## Results for potassium-doped crystals: change in volume per atom and distance to the site's neighbours

Below are 8 potassium-doped crystals with their change in volume per atom and distance to the site's neighbours, as calculated in the unnamed plane-wave code with PBE.

| crystal | crystal structure | defect | change in volume (%) | mean distance to neighbours (Å) |
|---|---|---|---|---|
| SrCeO3 | P3m1 | K-doped, cell of 30 atoms | 2.9 | 2.8251 |
| NaLuS2 | R-3m | K-doped, cell of 28 atoms | 2.4 | 3.0120 |
| La5Pb3 | P6_3/mcm | K-doped, cell of 32 atoms | 0.7 | 3.5593 |
| BaSr | CsCl type | K-doped, cell of 32 atoms | 0.3 | 4.2557 |
| Ba3HfTi2O9 | Pmm2 | K-doped, cell of 30 atoms | 0.0 | 2.9495 |
| BaPd2As2 | I4/mmm | K-doped, cell of 25 atoms | −0.2 | 3.5461 |
| Sr2NiTeO6 | I4/m | K-doped, cell of 50 atoms | −0.4 | 2.8040 |
| Cs2MnTe2 | C2/c | K-doped, cell of 30 atoms | −1.2 | 3.9609 |

There is no clear pattern linking the change in volume per atom to the distance to the site's neighbours in this table.